### Crystals that contain sulfur: calculated minimum optical phonon frequency and maximum zone-centre phonon frequency without LO shift

For 8 crystals that contain sulfur, the table gives the minimum optical phonon frequency and maximum zone-centre phonon frequency without LO shift as we calculate them with PBEsol, using GPAW. Unlike the other columns, the mean atomic mass follows directly from the formula.

```
crystal   structure  min. optical phonon at Γ (cm⁻¹)  max. phonon at Γ, no LO shift (cm⁻¹)  mean atomic mass (u)
KLiS2      P6_3/mmc                              -76                                502.95                  27.5
AlAgSeS  I2_12_12_1                               11                                420.75                  61.5
Hg2SeS       P6_3mc                               18                                256.11                 128.1
PdSeS        P2_1/c                               29                                425.68                  72.5
MgIn2S4      spinel                               51                                345.95                  54.6
CdSnS2         R-3m                               70                                239.64                  73.8
TaCu3S4       P-43m                               88                                412.30                  62.5
Ni2SeS        P-6m2                               96                                244.04                  57.1
```

The maximum zone-centre phonon frequency without LO shift tends to fall as the minimum optical phonon frequency rises: where the minimum optical phonon frequency is higher, the maximum zone-centre phonon frequency without LO shift is mostly lower. TaCu3S4 and Hg2SeS go against this tendency: TaCu3S4 has the higher minimum optical phonon frequency (88 cm⁻¹ against 18 cm⁻¹), yet its maximum zone-centre phonon frequency without LO shift is higher, 412.30 cm⁻¹ against 256.11 cm⁻¹. Of all entries, Ni2SeS shows the highest minimum optical phonon frequency (96 cm⁻¹) and KLiS2 the lowest minimum optical phonon frequency (-76 cm⁻¹). Negative values in the phonon table stand for imaginary frequencies. They tell us that this form of the structure is not stable.